For 13 crystals that contain aluminium, I ran MACE-MPA-0 calculations in MACE 0.3.16 and collected the mean nearest-neighbour distance and formation energy in the table below. The mean atomic mass follows from the formula alone and was not computed.

```
crystal     structure  mean atomic mass (u)  mean nearest-neighbour distance (Å)  formation energy (eV/atom)
LaAlO3         I4/mcm                  42.8                               2.0442                       -3.46
LaY3Al4O12      Im-3m                  35.3                               2.0223                       -3.37
LiHf2AlO6        Pmm2                  48.7                               1.9772                       -3.06
Sc7AlN8          C2/m                  28.4                               2.2100                       -1.83
AlGa4N5           R3m                  37.6                               1.9439                       -0.71
AlGaSe2        I4/mcm                  63.7                               2.6017                       -0.62
Al6CuRu2         C2/m                  47.5                               2.5845                       -0.47
Al6O             R-3m                  25.4                               2.1248                       -0.45
Al3Ir            R-3m                  68.3                               2.6261                       -0.35
Sc4AlCu3        Im-3m                  49.7                               2.8419                       -0.31
AlAg             P3m1                  67.4                               2.7511                       -0.04
ScAlFe4N2       P-6m2                  40.4                               2.0852                       -0.03
MgAl10In         C2/m                  34.1                               2.8558                        0.05
```

There is a tendency for the mean nearest-neighbour distance to be larger where the formation energy is higher. ScAlFe4N2 and AlGaSe2 go against this: the formation energy of ScAlFe4N2 is higher (-0.03 eV/atom against -0.62 eV/atom), yet its mean nearest-neighbour distance is smaller (2.0852 Å against 2.6017 Å).